Notes on crystals with the bcc structure: density of states near the Fermi level and Fermi velocity

Below you find the density of states near the Fermi level and Fermi velocity for 9 crystals with the bcc structure. The numbers are calculated values. We used rSCAN in Quantum ESPRESSO 7.5. The crystal structures were relaxed beforehand with a different method, PBEsol.

| crystal | DOS within 0.2 eV of the Fermi level (states/eV per atom) | mean Fermi velocity (×10⁵ m/s) |
|---|---|---|
| W | 0.437 | 8.5 |
| Mo | 0.547 | 8.5 |
| Fe | 0.633 | 5.1 |
| Pt | 0.887 | 7.4 |
| Co | 0.915 | 5.1 |
| Ta | 1.274 | 6.2 |
| Ni | 1.341 | 3.2 |
| Nb | 1.395 | 6.1 |
| Ru | 1.765 | 4.0 |

In most cases a higher Fermi velocity goes with a lower density of states near the Fermi level. The tendency does not always hold. For Ta the Fermi velocity is 6.2 ×10⁵ m/s, for Fe it is 5.1 ×10⁵ m/s. The density of states near the Fermi level of Ta is 1.274 states/eV per atom, which is higher than the 0.633 states/eV per atom of Fe.